We calculate density of states near the Fermi level, defect formation energy and maximum shift of a host atom for 10 point defects in crystals that contain rhodium with PBEsol, using the unnamed plane-wave code, and list them below.

| crystal | crystal structure | defect | DOS within 0.4 eV of the Fermi level (states/eV per atom) | defect formation energy (eV) | max. shift of a host atom (Å) |
|---|---|---|---|---|---|
| RhMo | R-3m | Rh-on-Mo antisite, −1% biaxial strain in the (0001) plane, cell of 32 atoms | 0.960 | -0.4 | 0.03 |
| RhRu11 | Amm2 | H interstitial, cell of 37 atoms | 0.780 | 0.1 | 0.04 |
| TiCo3Rh3Mo | P4mm | Mo vacancy, cell of 31 atoms | 1.105 | 3.6 | 0.06 |
| AlRh | CsCl type | Al vacancy, cell of 31 atoms | 0.187 | 0.3 | 0.06 |
| Al10Ni3Rh2 | P4/mmm | Ni-on-Rh antisite, cell of 30 atoms | 0.440 | 0.9 | 0.07 |
| Pt5Rh3 | I4/mmm | Pt vacancy (next to 8 Pt and 4 Rh), cell of 31 atoms | 1.527 | 1.2 | 0.08 |
| Zr2Rh | I4/mcm | Zr-on-Rh antisite, cell of 24 atoms | 1.220 | 3.7 | 0.09 |
| ThGaRh | P-62m | Th-on-Rh antisite (next to 3 Ga and 6 Th), cell of 27 atoms | 0.683 | 4.3 | 0.17 |
| ThRhSi3 | I4mm | Si vacancy (5-fold site), cell of 24 atoms | 0.434 | 2.1 | 0.18 |
| Rh | P6_3/mmc | O interstitial, cell of 37 atoms | 1.377 | 1.4 | 0.31 |

Of all entries, the O interstitial in Rh has the largest maximum shift of a host atom, 0.31 Å, and the Rh-on-Mo antisite in RhMo the smallest, 0.03 Å. A higher defect formation energy mostly goes with a larger maximum shift of a host atom. Compare the Zr-on-Rh antisite in Zr2Rh with the O interstitial in Rh: the defect formation energy of the Zr-on-Rh antisite in Zr2Rh is higher at 3.7 eV (against 1.4 eV), but its maximum shift of a host atom of 0.09 Å is smaller than the 0.31 Å of the O interstitial in Rh. A further exception involves the Mo vacancy in TiCo3Rh3Mo and the Pt vacancy in Pt5Rh3. Of the two, the Mo vacancy in TiCo3Rh3Mo has the higher defect formation energy (3.6 eV versus 1.2 eV) and yet the smaller maximum shift of a host atom (0.06 Å versus 0.08 Å). Each defect is neutral. Atoms removed or added are exchanged with the pure elements.